Worked example: defect formation energy and maximum shift of a host atom of point defects in crystals that contain oxygen

Below are 12 point defects in crystals that contain oxygen. For each one the defect formation energy and maximum shift of a host atom were calculated with MACE-MPA-0, using MACE.

```
crystal	crystal structure	defect	defect formation energy (eV)	max. shift of a host atom (Å)
Zr3O	R-3c	O vacancy, cell of 31 atoms	5.9	0.04
SiO2	P4_12_12	H interstitial, cell of 25 atoms	2.4	0.04
AlGaO3	R3c	Ga-on-Al antisite, cell of 40 atoms	3.0	0.07
SnPbO3	R3c	Pb-on-Sn antisite, cell of 30 atoms	2.5	0.12
Na2SO4	Cmcm	Na vacancy (4-fold site), cell of 27 atoms	4.0	0.13
CdO	zinc blende	O vacancy, cell of 31 atoms	2.6	0.20
MgZnCdO3	P3m1	Li interstitial, cell of 25 atoms	1.2	0.36
BaIr2O6	P-31m	Ir vacancy, cell of 26 atoms	3.5	0.41
SnSiO4	I4_1/amd	Si-on-Sn antisite, cell of 36 atoms	0.1	0.43
CaGa4O7	C2/c	Ga vacancy (site 2 of 2), cell of 23 atoms	9.3	0.46
ZrHfO4	C2/m	Zr vacancy, cell of 35 atoms	14.4	0.73
MgZn2CdO4	P3m1	O interstitial, cell of 33 atoms	1.2	0.89
```

There is no clear connection between the defect formation energy and the maximum shift of a host atom in these data. The energies below are for neutral defects, with atoms exchanged with the pure elements.